## Minimum direct gap, volume per atom and density of crystals of three elements

This page collects minimum direct gap, volume per atom and density for 9 crystals of three elements. All values come from r2SCAN+D3(BJ)-ATM calculations in the unnamed code.

```
crystal,structure,minimum direct gap (eV),volume per atom (Å³),density (g/cm³)
NaAlO2,P4_12_12,4.5,12.289,2.77
KAlO2,P4_12_12,4.7,14.472,2.81
AlAgS2,P6_3/mmc,2.2,19.398,4.26
AlBAs2,P3m1,0.3,17.979,4.33
GaAlAs2,P3m1,1.3,22.570,4.53
AlInAs2,P3m1,0.9,25.311,4.78
AlAgO2,P6_3/mmc,3.0,10.928,6.34
SrSnO3,Pnma,2.7,13.169,6.41
LaAlO3,R-3c,4.4,10.832,6.56
```

Most crystals that have a larger minimum direct gap show a smaller volume per atom. The tendency does not hold for KAlO2 and AlAgO2. With 4.7 eV against 3.0 eV, KAlO2 has the larger minimum direct gap, yet its volume per atom (14.472 Å³) is larger than that of AlAgO2 (10.928 Å³).

Averaging the volume per atom gives 12.338 Å³ over the 5 crystals that contain oxygen and 21.314 Å³ over the others. Of all crystals in the table, AlInAs2 has the largest volume per atom (25.311 Å³) and LaAlO3 the smallest (10.832 Å³).